**Calculated distance to the site's neighbours and change in volume per atom of germanium-doped crystals**

The table lists the distance to the site's neighbours and change in volume per atom of 8 germanium-doped crystals, calculated with LDA in CP2K 2026.2.

| crystal | crystal structure | defect | mean distance to neighbours (Å) | change in volume (%) |
|---|---|---|---|---|
| Mg4InSb | R-3m | Ge-doped, cell of 24 atoms | 2.8357 | -2.71 |
| AlGa2InSb3P | Pm | Ge-doped, cell of 32 atoms | 2.6322 | 0.60 |
| Sb2AsS2 | C2/m | Ge-doped, cell of 30 atoms | 2.6040 | -0.21 |
| Zr2CuSb3 | P-4m2 | Ge-doped, cell of 24 atoms | 2.7579 | -1.28 |
| Ga7As2P5 | R3m | Ge-doped, cell of 42 atoms | 2.3824 | 0.50 |
| Ga2InBi2Sb | P3m1 | Ge-doped, cell of 24 atoms | 2.7678 | 0.97 |
| In6SbAs4P | R3 | Ge-doped, cell of 24 atoms | 2.5739 | -0.26 |
| ZnSnP2 | I-42d | Ge-doped, cell of 40 atoms | 2.3353 | -1.17 |

Of the crystals in the table, Ge-doped Mg4InSb has the largest distance to the site's neighbours (2.8357 Å) and Ge-doped ZnSnP2 the smallest distance to the site's neighbours (2.3353 Å). Within this table, the distance to the site's neighbours cannot be inferred from the change in volume per atom. The two show no clear trend. Grouping the table by whether the crystals contain phosphorus gives a mean distance to the site's neighbours of 2.4809 Å for those 4 crystals and 2.7413 Å for the others.